This table lists 12 crystals that contain carbon. For each one it gives the c-axis Drude plasma energy, c-axis product of resistivity and mean free path and longitudinal speed of sound. All values were calculated with PBEsol in GPAW 26.7.0.

| crystal | structure | c-axis Drude plasma energy (eV) | c-axis product of resistivity and mean free path (×10⁻¹⁶ Ω m²) | longitudinal speed of sound (km/s) |
|---|---|---|---|---|
| MoSiC2 | R3m | 2.34 | 38.05 | 8.11 |
| TaNbC | P-3m1 | 3.11 | 26.53 | 5.94 |
| WC | WC type | 3.25 | 27.75 | 7.16 |
| W2MoC3 | P-6m2 | 3.38 | 25.11 | 7.55 |
| TaSiC2 | R3m | 3.91 | 12.50 | 6.47 |
| NbWSiC | P3m1 | 4.14 | 11.03 | 6.18 |
| NbSiC2 | P3m1 | 4.57 | 7.86 | 8.00 |
| ZrAlC2 | R-3m | 5.18 | 8.80 | 7.84 |
| TiVC2 | P4/mmm | 5.58 | 8.07 | 10.32 |
| HfNbC2 | P4/mmm | 6.48 | 9.05 | 7.36 |
| ZrTaC2 | P4/mmm | 6.55 | 9.28 | 7.36 |
| TaNbC2 | P-6m2 | 7.66 | 5.84 | 6.52 |

Which crystal has the highest longitudinal speed of sound? That's TiVC2, at 10.32 km/s. The lowest belongs to TaNbC, at 5.94 km/s. The c-axis product of resistivity and mean free path doesn't tell you much about the longitudinal speed of sound here. They aren't related in any clear way. Now group them. Crystals that contain tantalum: 4 of them, mean longitudinal speed of sound 6.57 km/s. All the others: mean longitudinal speed of sound 7.81 km/s.